For 19 crystals that contain aluminium, the elastic constant C11 and elastic constant C13 were calculated with r2SCAN using the unnamed plane-wave code, and the results are gathered in the following table.

```
crystal      structure  C11 (GPa)  C13 (GPa)
ScAl2InN4       P4/mmm     468.92     156.22
AlRh         NiAs type     280.49     154.87
TaAlNiCu          P4mm     223.81     151.71
Al6Cu3PtRu2     P4/mmm     239.42     143.99
NbAlC2            P3m1     309.65     136.02
Al4Ni3Ag        P4/mmm     201.41     135.97
Al6Ni3PtRu2     P4/mmm     280.85     134.65
ScAlO3             R-3     384.71     123.69
TiAl2Rh         P4/mmm     223.59     119.09
AlInAu2O4         R-3m     215.15     115.74
Al3Mo           I4/mmm     168.90      86.45
TiAl         NiAs type     149.80      77.40
Al4Pt           I4/mmm     178.58      70.70
AlGa3P4          P-4m2     173.52      62.27
AlInP2           P-4m2     144.52      60.27
MnAl2Si       P6_3/mmc     312.65      56.95
AlCu2AgTe4       I-42m      60.49      49.50
AlIn3Sb3P          R3m      92.80      27.69
Al3GaIn2Sb6       P3m1      91.73      23.59
```

Looking across the table, the elastic constant C11 is mostly higher where the elastic constant C13 is higher, even if this does not hold for every pair of crystals. The comparison between Al4Ni3Ag and MnAl2Si does not fit this picture. The elastic constant C13 of Al4Ni3Ag is 135.97 GPa, higher than the 56.95 GPa of MnAl2Si, but the elastic constant C11 of Al4Ni3Ag is lower, at 201.41 GPa compared with 312.65 GPa.